With PBEsol in VASP 6.6.1, the minimum direct gap, maximum atomic spin moment and lattice parameter a were calculated for 7 crystals of space group R3. The table collects the results.

```
crystal    minimum direct gap (eV)  max. spin moment of an atom (μB)   a (Å)
HfFe2PbO6                    0.839                              3.67  5.3681
HfTiMn2O6                    1.386                              4.34  5.2187
ZrFe2PbO6                    0.819                              3.66  5.3856
ZrMn2GeO6                    1.479                              4.32  5.2199
AlFe2BiO6                    0.481                              3.64  5.1064
ZrMn2SnO6                    1.138                              4.32  5.3487
TiFe2PbO6                    0.753                              3.63  5.2564
```

Of all entries, HfTiMn2O6 has the largest maximum atomic spin moment (4.34 μB) and TiFe2PbO6 the smallest (3.63 μB). Across the table, a larger minimum direct gap is mostly found in crystals whose maximum atomic spin moment is larger. Against this tendency, HfTiMn2O6 has a larger maximum atomic spin moment than ZrMn2GeO6 (4.34 μB against 4.32 μB) but a smaller minimum direct gap (1.386 eV against 1.479 eV).